Listed here are formation energy, maximum zone-centre phonon frequency without LO shift and mean nearest-neighbour distance for 10 crystals that contain indium. They were obtained from calculations with SIESTA 5.4.2 at the PBE level. Mean atomic masses follow from the formula of each crystal and are not results of the calculations. Not all of these crystals are known to be obtainable, and calculations of this kind cannot settle this. Some exist only on paper.

```json
[
  {"crystal": "AlGaIn2O6", "structure": "P-6m2", "formation energy (eV/atom)": -1.968, "max. phonon at Γ, no LO shift (cm⁻¹)": 705.76, "mean nearest-neighbour distance (Å)": 1.99, "mean atomic mass (u)": 42},
  {"crystal": "In2CdO4", "structure": "spinel", "formation energy (eV/atom)": -1.469, "max. phonon at Γ, no LO shift (cm⁻¹)": 560.66, "mean nearest-neighbour distance (Å)": 2.23, "mean atomic mass (u)": 58},
  {"crystal": "YScIn2N4", "structure": "Pmmm", "formation energy (eV/atom)": -0.925, "max. phonon at Γ, no LO shift (cm⁻¹)": 534.43, "mean nearest-neighbour distance (Å)": 2.34, "mean atomic mass (u)": 52},
  {"crystal": "ScInN2", "structure": "P4/mmm", "formation energy (eV/atom)": -0.924, "max. phonon at Γ, no LO shift (cm⁻¹)": 490.15, "mean nearest-neighbour distance (Å)": 2.31, "mean atomic mass (u)": 47},
  {"crystal": "InN", "structure": "zinc blende", "formation energy (eV/atom)": -0.016, "max. phonon at Γ, no LO shift (cm⁻¹)": 432.68, "mean nearest-neighbour distance (Å)": 2.20, "mean atomic mass (u)": 64},
  {"crystal": "AlInBiP", "structure": "Pmm2", "formation energy (eV/atom)": -0.100, "max. phonon at Γ, no LO shift (cm⁻¹)": 339.69, "mean nearest-neighbour distance (Å)": 2.59, "mean atomic mass (u)": 95},
  {"crystal": "InAlSb2", "structure": "R3m", "formation energy (eV/atom)": -0.144, "max. phonon at Γ, no LO shift (cm⁻¹)": 303.69, "mean nearest-neighbour distance (Å)": 2.74, "mean atomic mass (u)": 96},
  {"crystal": "In4CuAu", "structure": "I422", "formation energy (eV/atom)": -0.059, "max. phonon at Γ, no LO shift (cm⁻¹)": 180.05, "mean nearest-neighbour distance (Å)": 2.88, "mean atomic mass (u)": 120},
  {"crystal": "LaIn3", "structure": "Cu3Au type", "formation energy (eV/atom)": -0.475, "max. phonon at Γ, no LO shift (cm⁻¹)": 138.02, "mean nearest-neighbour distance (Å)": 3.40, "mean atomic mass (u)": 121},
  {"crystal": "In2Cd", "structure": "antifluorite", "formation energy (eV/atom)": 0.048, "max. phonon at Γ, no LO shift (cm⁻¹)": 113.05, "mean nearest-neighbour distance (Å)": 3.03, "mean atomic mass (u)": 114}
]
```

At the upper end of the maximum zone-centre phonon frequency without LO shift range is AlGaIn2O6 with 705.76 cm⁻¹. At the lower end is In2Cd with 113.05 cm⁻¹. The maximum zone-centre phonon frequency without LO shift and the mean atomic mass broadly move in opposite directions: a higher maximum zone-centre phonon frequency without LO shift usually comes with a lower mean atomic mass. A counterexample is In2CdO4 against ScInN2: its maximum zone-centre phonon frequency without LO shift is higher (560.66 cm⁻¹ against 490.15 cm⁻¹), but its mean atomic mass of 58 u is higher than the 47 u of ScInN2.